### Debye temperature and longitudinal speed of sound of crystals that contain nitrogen

The table lists the Debye temperature and longitudinal speed of sound of 13 crystals that contain nitrogen, all calculated with PET-MAD-S 1.6 in UPET 0.3.1.

| crystal | structure | elastic Debye temperature (K) | longitudinal speed of sound (km/s) |
|---|---|---|---|
| Ga4As3N | P-43m | 352.67 | 5.074 |
| WMoN2 | P3m1 | 362.09 | 5.520 |
| GaIn3N4 | Pm | 421.78 | 5.892 |
| CaMgNF | I-4m2 | 591.64 | 7.291 |
| GaN | wurtzite | 622.23 | 7.396 |
| Si5PbN8 | Pm | 628.23 | 7.737 |
| Nb3VN5 | Cm | 659.35 | 7.665 |
| AlGa2N3 | I-4m2 | 704.61 | 8.221 |
| Nb5MoN6 | P-31m | 746.37 | 8.253 |
| VMoN2 | Pnnm | 782.48 | 8.452 |
| Al2GaB3N6 | P31m | 973.22 | 10.666 |
| ScAlN2 | R-3m | 977.31 | 10.270 |
| B2PN | P-4m2 | 1222.32 | 12.309 |

The Debye temperature is highest for B2PN at 1222.32 K and lowest for Ga4As3N at 352.67 K. Crystals with a higher longitudinal speed of sound mostly have a higher Debye temperature as well. Compare Si5PbN8 and Nb3VN5: the longitudinal speed of sound is 7.737 km/s for Si5PbN8 and 7.665 km/s for Nb3VN5, while the Debye temperature is 628.23 K and 659.35 K. Against the tendency, the Debye temperature of Si5PbN8 is lower. The 3 crystals that contain aluminium have a mean Debye temperature of 885.05 K, the others one of 638.92 K.